## Calculated lattice parameter c, elastic constant C12, elastic constant C13 and longitudinal speed of sound for crystals of space group P312 that contain oxygen

This file holds lattice parameter c, elastic constant C12, elastic constant C13 and longitudinal speed of sound for 7 crystals of space group P312 that contain oxygen. The values come from PET-MAD-S 1.6 calculations run in UPET.

```json
[
  {"crystal": "MoGePbO6", "c (Å)": 5.345, "C12 (GPa)": 124, "C13 (GPa)": 58.1, "longitudinal speed of sound (km/s)": 4.94},
  {"crystal": "HfCdMoO6", "c (Å)": 4.714, "C12 (GPa)": 156, "C13 (GPa)": 73.5, "longitudinal speed of sound (km/s)": 5.17},
  {"crystal": "BaMoGeO6", "c (Å)": 5.696, "C12 (GPa)": 114, "C13 (GPa)": 56.6, "longitudinal speed of sound (km/s)": 5.43},
  {"crystal": "SrMoGeO6", "c (Å)": 5.323, "C12 (GPa)": 124, "C13 (GPa)": 59.7, "longitudinal speed of sound (km/s)": 5.88},
  {"crystal": "CaMoGeO6", "c (Å)": 4.994, "C12 (GPa)": 132, "C13 (GPa)": 61.4, "longitudinal speed of sound (km/s)": 6.30},
  {"crystal": "CdMoSiO6", "c (Å)": 4.791, "C12 (GPa)": 171, "C13 (GPa)": 79.7, "longitudinal speed of sound (km/s)": 6.36},
  {"crystal": "CaTiMoO6", "c (Å)": 4.978, "C12 (GPa)": 128, "C13 (GPa)": 62.6, "longitudinal speed of sound (km/s)": 6.56}
]
```

The largest lattice parameter c belongs to BaMoGeO6 (5.696 Å). The smallest lattice parameter c belongs to HfCdMoO6 (4.714 Å). Crystals with a higher elastic constant C13 mostly have a smaller lattice parameter c. There are exceptions. Compare CdMoSiO6 and HfCdMoO6. CdMoSiO6 has the higher elastic constant C13, 79.7 GPa against 73.5 GPa. But its lattice parameter c is larger, 4.791 Å against 4.714 Å. 4 crystals in the table contain germanium. Their mean lattice parameter c is 5.340 Å, against 4.828 Å for the rest. Whether a crystal can be made is not shown by these calculations. Some entries are known only in theory.